### Minimum direct gap and effective electron mass computed for crystals of three elements

For 17 crystals of three elements, the minimum direct gap and effective electron mass were calculated with LDA in CP2K 2026.2 and are given in the table. Relaxation of the crystal structures had been carried out with PBEsol in advance. Mean atomic masses are taken from the chemical formula and are not results of the calculations.

| crystal | structure | mean atomic mass (u) | minimum direct gap (eV) | electron mass (mₑ) |
|---|---|---|---|---|
| Pb2OF2 | P4_2/nmc | 94 | 2.92 | 0.509 |
| In2CdS4 | spinel | 67 | 1.06 | 0.097 |
| AlIn2P3 | Cm | 58 | 1.16 | 0.105 |
| Y3InN4 | I4/mmm | 55 | 0.75 | 0.263 |
| Zn4CdS5 | R3m | 53 | 1.39 | 0.146 |
| NaAgCl2 | P4/mmm | 50 | 3.08 | 0.282 |
| Sc3In2N5 | I4/mmm | 43 | 0.46 | 0.281 |
| InAsO4 | P3_121 | 42 | 2.35 | 0.384 |
| Sc3InN4 | I4/mmm | 38 | 0.57 | 0.271 |
| MgSnO3 | R-3 | 38 | 2.73 | 0.273 |
| AlInO3 | R32 | 38 | 2.74 | 0.260 |
| K3As5O9 | P31m | 37 | 2.85 | 0.655 |
| AlSbO4 | P3_121 | 35 | 2.69 | 0.474 |
| ZrTi2O6 | C2 | 31 | 3.73 | 1.198 |
| ZnSiO3 | Ibam | 28 | 3.62 | 0.518 |
| Al2CS | R3m | 25 | 1.73 | 0.312 |
| AlPO4 | P3_121 | 20 | 5.61 | 0.523 |

Crystals with a larger effective electron mass tend to have a larger minimum direct gap as well. An exception is Sc3In2N5: its effective electron mass is larger than that of Zn4CdS5 (0.281 mₑ against 0.146 mₑ), yet its minimum direct gap is smaller (0.46 eV against 1.39 eV).